Band gap, elastic constant C12, elastic constant C44 and elastic constant C11 across crystals that contain oxygen

Here are 18 crystals that contain oxygen with their band gap, elastic constant C12, elastic constant C44 and elastic constant C11. The values come from r2SCAN+rVV10 calculations run in the unnamed plane-wave code.

| crystal | band gap (eV) | C12 (GPa) | C44 (GPa) | C11 (GPa) |
|---|---|---|---|---|
| GaBO3 (R-3c) | 5.10 | 169 | 96.70 | 467 |
| La2Zr2O7 (Fd-3m) | 4.51 | 118 | 94.97 | 286 |
| ScInO3 (R-3) | 3.90 | 164 | 78.83 | 319 |
| YAlO3 (cubic perovskite) | 3.39 | 129 | 167.21 | 419 |
| Lu2Hf2O7 (Fd-3m) | 3.11 | 113 | 95.80 | 349 |
| Ca2ZrTiO6 (P4/mmm) | 2.90 | 149 | 82.15 | 316 |
| CaHfAl2O6 (P4/mmm) | 2.64 | 134 | 154.84 | 421 |
| HfAl2PbO6 (P4/mmm) | 2.54 | 168 | 150.61 | 380 |
| Ba2TiPbO6 (Fm-3m) | 2.05 | 94 | 92.11 | 280 |
| HfAl2SnO6 (P4/mmm) | 1.84 | 161 | 145.19 | 383 |
| Mg2ZrTiO6 (P4/mmm) | 1.81 | 173 | 58.33 | 293 |
| SrBi2O6 (P-31m) | 1.77 | 100 | 39.63 | 187 |
| AlGaCu2O4 (P-3m1) | 1.73 | 90 | 35.76 | 292 |
| Ba3BPO3 (P6_3/mmc) | 1.68 | 39 | 24.93 | 121 |
| Ca4As2O (I4/mmm) | 1.54 | 23 | 42.08 | 143 |
| WO2 (P6_3/mmc) | 1.19 | 194 | 13.96 | 573 |
| ZnO (zinc blende) | 1.08 | 142 | 64.65 | 179 |
| ZnGe2SnO5 (P3m1) | 0.00 | 126 | 5.05 | 192 |

- There is a rough trend. A higher elastic constant C44 usually comes with a larger band gap.
- Compare HfAl2SnO6 and ScInO3: HfAl2SnO6 has an elastic constant C44 of 145.19 GPa and ScInO3 one of 78.83 GPa, so HfAl2SnO6 has the higher elastic constant C44. Its band gap is smaller, though: 1.84 eV for HfAl2SnO6, 3.90 eV for ScInO3.
- A further exception: CaHfAl2O6 has a higher elastic constant C44 than La2Zr2O7 (154.84 GPa and 94.97 GPa), and still its band gap of 2.64 eV is smaller than the 4.51 eV of La2Zr2O7.
- The 4 crystals that contain hafnium have a mean elastic constant C44 of 136.61 GPa, the others one of 64.03 GPa.